A table of band gap, basal-plane Drude plasma energy, elastic constant C12 and basal-plane product of resistivity and mean free path for crystals that contain nitrogen

For 10 crystals that contain nitrogen, the following table gives the band gap, basal-plane Drude plasma energy, elastic constant C12 and basal-plane product of resistivity and mean free path as calculated with PBE in Quantum ESPRESSO.

| crystal | structure | band gap (eV) | basal-plane Drude plasma energy (eV) | C12 (GPa) | basal-plane product of resistivity and mean free path (×10⁻¹⁶ Ω m²) |
|---|---|---|---|---|---|
| NbN | NiAs type | 0.0 | 3.1 | 211 | 25.57 |
| ZrTiN2 | P4/mmm | 0.0 | 7.6 | 181 | 6.58 |
| ZrMoN2 | P-6m2 | 0.0 | 3.4 | 174 | 13.02 |
| Ca2N | R-3m | 0.0 | 3.2 | 28 | 22.46 |
| Hf2CN | P4/mmm | 0.0 | 6.3 | 152 | 11.65 |
| NbN | WC type | 0.0 | 1.6 | 205 | 56.96 |
| Zr2CN | P4/mmm | 0.0 | 5.9 | 142 | 11.89 |
| HfTiCN | P4/mmm | 0.0 | 5.8 | 164 | 10.49 |
| MoN | WC type | 0.0 | 7.1 | 174 | 6.23 |
| TiTaCN | P4/mmm | 0.0 | 7.5 | 245 | 7.24 |

We looked for a connection between the elastic constant C12 and the basal-plane Drude plasma energy in these data, but there is no clear one.